# Calculated band gaps of crystals that contain oxygen

Below are band gaps for 13 crystals that contain oxygen, as obtained from calculations with rev-vdW-DF2 in Quantum ESPRESSO. The mean atomic mass follows directly from the composition and is not a calculation result.

| crystal | structure | band gap (eV) | mean atomic mass (u) |
|---|---|---|---|
| As2O3 | Fd-3m | 4.068 | 39.57 |
| MoTeO6 | Amm2 | 0.000 | 39.94 |
| Cu3GeO4 | C2/m | 0.000 | 40.91 |
| MgZnSnO3 | P4mm | 0.260 | 42.73 |
| Mg2GePbO4 | Cm | 1.362 | 49.05 |
| WMo3O8 | Pmm2 | 0.549 | 49.97 |
| MgCdSnO3 | P4mm | 0.000 | 50.57 |
| GeSn3O6 | R3 | 2.608 | 52.48 |
| ScGe2BiO5 | P3m1 | 0.000 | 53.24 |
| ReWO6 | Amm2 | 0.000 | 58.26 |
| Ge2BiSbO5 | P3m1 | 0.000 | 61.78 |
| ZrTi2Pb3O9 | P4mm | 1.735 | 63.50 |
| Tl3As5O9 | P31m | 2.739 | 66.57 |

Mean atomic mass and band gap show no consistent connection in these data.